Worked example: minimum optical phonon frequency, volume per atom and formation energy of crystals of space group Pm

For 19 crystals of space group Pm, the minimum optical phonon frequency, volume per atom and formation energy are given in the following table. The values were obtained from calculations with MACE-MPA-0 in MACE 0.3.16. Unlike the other values, the mean atomic mass is not a calculated result. It is taken from the formula.

| crystal | min. optical phonon at Γ (cm⁻¹) | mean atomic mass (u) | volume per atom (Å³) | formation energy (eV/atom) |
|---|---|---|---|---|
| CrFeB7C | 193.2 | 19.55 | 7.13 | −0.1218 |
| TiCdH2O4 | 95.8 | 28.29 | 9.99 | −1.9336 |
| Mg3Cu5O8 | 69.4 | 32.41 | 11.89 | −1.3570 |
| YScAlN3 | 111.5 | 33.81 | 11.82 | −1.4633 |
| Al3Ga3In2N8 | 83.9 | 39.49 | 12.27 | −0.6796 |
| Ni4Si3Ge | 132.0 | 48.96 | 12.47 | −0.4573 |
| BaCaSn2O6 | −74.6 | 51.08 | 14.20 | −2.2891 |
| ZrNb3C2N2 | 119.3 | 52.75 | 11.69 | −0.6357 |
| Nb3NiSi4 | 104.6 | 56.22 | 14.60 | −0.4751 |
| InBAsP | 52.0 | 57.88 | 19.47 | 0.0856 |
| HfCoNi2Si4 | 65.0 | 58.39 | 13.20 | −0.4662 |
| Co5Cu2Ag | 77.5 | 66.20 | 12.12 | 0.2459 |
| Ga2B2Sb3As | 49.1 | 75.16 | 22.35 | 0.1734 |
| Ga3In3As4P2 | 46.1 | 76.27 | 25.63 | −0.2857 |
| In3AsPN | 46.1 | 77.39 | 23.27 | −0.0336 |
| NiPd4Pt3Si8 | 54.7 | 80.89 | 14.63 | −0.5999 |
| Ni3Pd2Pt3Si4 | 50.7 | 90.54 | 13.44 | −0.5915 |
| In4Te2SeS | 32.1 | 103.19 | 31.34 | −0.3691 |
| ZnCd2HgTe4 | 23.3 | 125.15 | 34.94 | −0.4090 |

For CrFeB7C, the minimum optical phonon frequency is highest in the table, at 193.2 cm⁻¹. For BaCaSn2O6, it is lowest, at −74.6 cm⁻¹. When the crystals are compared in pairs, the one with the larger volume per atom usually has the lower minimum optical phonon frequency. An exception to this tendency is formed by Ni4Si3Ge and TiCdH2O4. The volume per atom of Ni4Si3Ge is larger (12.47 Å³ against 9.99 Å³), yet its minimum optical phonon frequency (132.0 cm⁻¹) is higher than that of TiCdH2O4 (95.8 cm⁻¹). The table can be split into the 3 crystals that contain oxygen and the rest. The mean minimum optical phonon frequency is 30.2 cm⁻¹ for the first group and 77.6 cm⁻¹ for the second.

In the table of phonon frequencies, a negative value is used to stand for an imaginary frequency. Such a frequency indicates that the structure is not stable in this form. Some of the crystals considered here exist only on paper, and calculations of this kind cannot show whether all of them can be made.